We calculated the volumes per atom of 7 crystals that contain nitrogen with PET-OMat-S as implemented in UPET, and the table that follows reports the values obtained. The mean atomic mass is included for comparison. It follows from the formula and is not an outcome of the calculations.

```
crystal,structure,mean atomic mass (u),volume per atom (Å³)
Na4PC4N3,Fmm2,18,18.688
Mn3ZnGa2Co2N2,Fmmm,52,11.321
Hf3TiN4,Pm-3m,80,11.230
Ta5C2N3,R-3m,97,11.013
HfCrN2,P4/mmm,65,10.586
Ti2Nb3VN6,P3m1,42,10.177
GaB2N3,Imm2,22,7.558
```

Comparing the volume per atom with the mean atomic mass, we find no consistent pattern in these data. Within the table, Na4PC4N3 has the largest volume per atom, at 18.688 Å³, while GaB2N3 has the smallest, at 7.558 Å³.